The table below lists the mean nearest-neighbour distance, minimum optical phonon frequency and maximum zone-centre phonon frequency without LO shift of 12 crystals that contain iron, calculated with SevenNet-0 in SevenNet. The values of the mean atomic mass derive from the formula of each crystal, not from the calculations.

| crystal | structure | mean nearest-neighbour distance (Å) | mean atomic mass (u) | min. optical phonon at Γ (cm⁻¹) | max. phonon at Γ, no LO shift (cm⁻¹) |
|---|---|---|---|---|---|
| Mn2FePd9 | P4/mmm | 2.7577 | 93.6 | -37.8 | 168.6 |
| HfNbFe4 | F-43m | 2.5870 | 82.5 | 99.2 | 294.9 |
| Fe5CoCuPt | P4/mmm | 2.5509 | 74.6 | 77.8 | 289.2 |
| Fe2NiRu | P4/mmm | 2.5246 | 67.9 | 155.9 | 243.0 |
| MnFe2CoNi4 | Pmmm | 2.4656 | 57.5 | 105.6 | 274.2 |
| La3Fe4Ir4B6 | Fmm2 | 2.2610 | 86.7 | 64.6 | 597.8 |
| Na2FeCoO4 | P-3m1 | 2.1462 | 28.1 | 53.8 | 511.4 |
| KZr2FeO6 | Amm2 | 2.0928 | 37.3 | -77.3 | 794.4 |
| CaFeCO2 | P4/mmm | 2.0249 | 28.0 | 85.7 | 990.0 |
| TiFe2BiO6 | R3 | 2.0015 | 46.5 | 102.6 | 578.9 |
| Lu2AlFeO6 | I4/m | 1.9597 | 52.9 | -238.1 | 787.9 |
| LuAl2FeO6 | R32 | 1.9251 | 38.1 | -239.1 | 736.3 |

The maximum zone-centre phonon frequency without LO shift tends to be lower where the mean nearest-neighbour distance is larger, although the trend is not strict. Not all crystals follow this pattern. The mean nearest-neighbour distance is larger for CaFeCO2 (2.0249 Å) than for LuAl2FeO6 (1.9251 Å), whereas the maximum zone-centre phonon frequency without LO shift of CaFeCO2 (990.0 cm⁻¹) is higher than that of LuAl2FeO6 (736.3 cm⁻¹).

HfNbFe4 and Fe2NiRu likewise do not follow the tendency. With 2.5870 Å, the mean nearest-neighbour distance of HfNbFe4 is larger than the 2.5246 Å of Fe2NiRu, but its maximum zone-centre phonon frequency without LO shift (294.9 cm⁻¹) is higher than that of Fe2NiRu (243.0 cm⁻¹). Although CaFeCO2 and TiFe2BiO6 have nearly the same mean nearest-neighbour distance (2.0249 Å and 2.0015 Å), their maximum zone-centre phonon frequency without LO shift differs markedly (990.0 cm⁻¹ and 578.9 cm⁻¹).

In the phonon frequencies listed in the table, negative values denote imaginary frequencies. An imaginary frequency indicates that the structure is not stable in this form.